## Crystals of space group R-3m and their bulk modulus and band gap

Below you'll find the bulk modulus and band gap of 11 crystals of space group R-3m. Everything was calculated in the unnamed plane-wave code at the LDA level. The mean atomic mass follows directly from the chemical formula, so no calculation was needed for it. With LDA, calculated band gaps usually come out below the measured ones.

<table>
<tr><th>crystal</th><th>bulk modulus (GPa)</th><th>mean atomic mass (u)</th><th>band gap (eV)</th></tr>
<tr><td>Ba2CuO2Br</td><td>52</td><td>75.02</td><td>2.2</td></tr>
<tr><td>PbSnS2</td><td>65</td><td>97.51</td><td>0.2</td></tr>
<tr><td>PbI2</td><td>16</td><td>153.67</td><td>1.9</td></tr>
<tr><td>TaCuN2</td><td>230</td><td>68.13</td><td>0.3</td></tr>
<tr><td>Bi2Te2Se</td><td>41</td><td>150.43</td><td>0.1</td></tr>
<tr><td>MgZnO2</td><td>189</td><td>30.42</td><td>2.9</td></tr>
<tr><td>CaZrN2</td><td>188</td><td>39.83</td><td>0.3</td></tr>
<tr><td>Al4C3</td><td>173</td><td>20.57</td><td>1.3</td></tr>
<tr><td>Li</td><td>15</td><td>6.94</td><td>0.0</td></tr>
<tr><td>CrN</td><td>297</td><td>33.00</td><td>0.0</td></tr>
<tr><td>YOF</td><td>160</td><td>41.30</td><td>5.0</td></tr>
</table>

Averaged over the 3 crystals that contain oxygen, band gap comes to 3.4 eV. For all the others it's 0.5 eV. If you try to line up band gap against mean atomic mass here, no pattern really shows up.